This table holds 8 crystals of space group I-4m2 that contain phosphorus. Its columns give the density and volume per atom. All values came from PET-MAD-S 1.6+D3(BJ) calculations in UPET.

```
crystal    density (g/cm³)  volume per atom (Å³)
GaIn2As2P              5.3                  25.2
In5SbP4                5.0                  27.0
In5AsP4                5.0                  25.9
Ga3SbP2                4.8                  22.5
Al3Sb2P                3.8                  25.9
Al3As2P                3.3                  21.8
Al5As3P2               3.2                  21.6
Al2GaP3                3.0                  20.1
```

Of all the crystals, GaIn2As2P reached the highest density: 5.3 g/cm³. Al2GaP3 had the lowest density: 3.0 g/cm³. A higher density generally went with a larger volume per atom. This was a tendency, not a strict rule.

The tendency failed for GaIn2As2P and In5SbP4. GaIn2As2P had a higher density (5.3 g/cm³ against 5.0 g/cm³). But its volume per atom of 25.2 Å³ was smaller than the 27.0 Å³ of In5SbP4. The rule is simple. Take the mean atomic mass in u. Divide it by the volume per atom in Å³. Multiply by 1.6605 to get the density in g/cm³.